## Distance to the site's neighbours, density of states near the Fermi level and change in volume per atom of point defects in crystals that contain carbon

Listed below are distance to the site's neighbours, density of states near the Fermi level and change in volume per atom for 9 point defects in crystals that contain carbon. None of the values is measured, since all come from PBE calculations in GPAW.

```
crystal	crystal structure	defect	mean distance to neighbours (Å)	DOS within 0.4 eV of the Fermi level (states/eV per atom)	change in volume (%)
Si2GeC	R3m	P-doped, cell of 28 atoms	2.407	0.21	5.4
ZrHfCN	R3m	25% Pb	2.486	0.28	5.0
Ta2Nb4C3N3	P3m1	16.7% Si	2.786	0.43	4.2
Si7GeC6	Cm	7.14% Al	2.036	0.03	1.2
SnGeSiC	P3m1	25% B	1.980	0.12	1.0
SiGe5C2	P-42m	Al-doped, cell of 32 atoms	2.404	0.18	0.0
Ti3Nb3Al2C4	P-3m1	25% Zn	2.999	0.37	0.0
TaSi3C4	P3m1	Nb-doped, cell of 32 atoms	2.079	0.24	-0.1
Si5Ge3SnC3	P3m1	P-doped, cell of 36 atoms	2.280	0.16	-1.4
```

In most cases, a higher density of states near the Fermi level goes with a larger distance to the site's neighbours. One exception concerns Nb-doped TaSi3C4 and Al-doped SiGe5C2. Of the two, Nb-doped TaSi3C4 has the higher density of states near the Fermi level, at 0.24 states/eV per atom compared with 0.18 states/eV per atom. Its distance to the site's neighbours of 2.079 Å is nevertheless smaller than the 2.404 Å found for Al-doped SiGe5C2. A mean density of states near the Fermi level of 0.16 states/eV per atom is found for the 6 crystals that contain silicon. The other crystals give a mean of 0.36 states/eV per atom.